Point defects in crystals that contain nitrogen: calculated gap between filled and empty levels and maximum atomic spin moment

Here we gather the calculated gap between filled and empty levels and maximum atomic spin moment of 10 point defects in crystals that contain nitrogen. Every value was obtained with HSE06@PBE using GPAW. Before these calculations, the crystal structures had been relaxed with a different method, namely LDA.

| crystal | crystal structure | defect | gap between filled and empty levels (eV) | max. spin moment of an atom (μB) |
|---|---|---|---|---|
| GaN | zinc blende | Ga vacancy, cell of 31 atoms | 0.95 | 0.22 |
| GaAl3N4 | P-43m | Al vacancy, cell of 31 atoms | 1.19 | 0.22 |
| Ga3AlN4 | Cmm2 | Al vacancy, +1% biaxial strain in the (110) plane, cell of 31 atoms | 0.96 | 0.23 |
| AlBN2 | P-4m2 | N vacancy, −1.2% biaxial strain in the (001) plane, cell of 63 atoms | 1.09 | 0.05 |
| Ge3N4 | P31c | Si-doped, cell of 28 atoms | 1.41 | 0.24 |
| Al2GaInN4 | P-42m | N interstitial, cell of 33 atoms | 2.07 | 0.16 |
| SiGeN2O | Cc | N interstitial, cell of 31 atoms | 3.45 | 0.33 |
| InB2N3 | – | N vacancy, sheet, cell of 23 atoms | 1.63 | 0.19 |
| Al5GaN6 | Cm | Al vacancy (site 5 of 5), cell of 35 atoms | 0.83 | 0.22 |
| MgGeN2 | Pna2_1 | 6.25% C | 1.94 | 0.22 |

For this set of crystals, the gap between filled and empty levels and the maximum atomic spin moment vary largely independently of one another.